## Crystals of two elements, formation energy and density of states near the Fermi level from calculation

The table lists the calculated formation energy and density of states near the Fermi level of 14 crystals of two elements, obtained with PBEsol in SIESTA.

| crystal | structure | formation energy (eV/atom) | DOS within 0.2 eV of the Fermi level (states/eV per atom) |
|---|---|---|---|
| Na2F | CdI2 type | -1.797 | 0.2 |
| Al2Cu3 | C2/m | -0.166 | 0.2 |
| CdPt | P4/mmm | -0.323 | 0.3 |
| Au2Pd | I4/mmm | -0.048 | 0.3 |
| Al3Cu | R-3m | -0.052 | 0.3 |
| LuIn3 | Cu3Au type | -0.379 | 0.4 |
| NbMo2 | CdI2 type | -0.088 | 0.5 |
| Hf4Sn3 | P6/mmm | -0.098 | 0.6 |
| LaPb3 | Cu3Au type | -0.464 | 0.6 |
| Cu3Se2 | P-42_1m | -0.012 | 0.8 |
| La2Co3 | Cmce | -0.011 | 0.9 |
| MgNb3 | Fm-3m | 0.307 | 1.1 |
| RuMo2 | CdI2 type | 0.199 | 1.3 |
| Zr2Ta3 | R-3m | 0.128 | 1.6 |

Crystals with a higher density of states near the Fermi level generally have a higher formation energy. Although the density of states near the Fermi level of LaPb3 is higher than that of Au2Pd (0.6 states/eV per atom against 0.3 states/eV per atom), its formation energy is lower (-0.464 eV/atom against -0.048 eV/atom). The formation energy ranges from -1.797 eV/atom for Na2F to 0.307 eV/atom for MgNb3.